# Effective hole mass and band gap of crystals of four elements

Here are 7 crystals of four elements, each with its effective hole mass and band gap. The numbers come from calculations with PBE, run in the unnamed code.

```
crystal             hole mass (mₑ)  band gap (eV)
Al3GaIn2P6 (Cm)               0.25            1.5
AlGa3In2N6 (C2/m)             0.60            0.7
LuYAl2O6 (P4/mmm)             0.75            3.0
Cs2InTlCl6 (Fm-3m)            0.73            2.5
CsLiCdF4 (P4/mmm)             1.63            3.2
Ta2SbAsO8 (Pnn2)              3.25            3.0
TaAlSn2O6 (P4/mmm)            0.37            1.3
```

CsLiCdF4 has the largest band gap in the table. The smallest belongs to AlGa3In2N6. As a rule, the effective hole mass is larger where the band gap is larger.

The tendency does not hold for Al3GaIn2P6 and AlGa3In2N6. Of the two, Al3GaIn2P6 has the larger band gap, at 1.5 eV compared with 0.7 eV. But its effective hole mass of 0.25 mₑ is smaller than the 0.60 mₑ of AlGa3In2N6. Split the table in two. The 4 crystals that contain aluminium average 1.6 eV in band gap, and the remaining ones average 2.9 eV.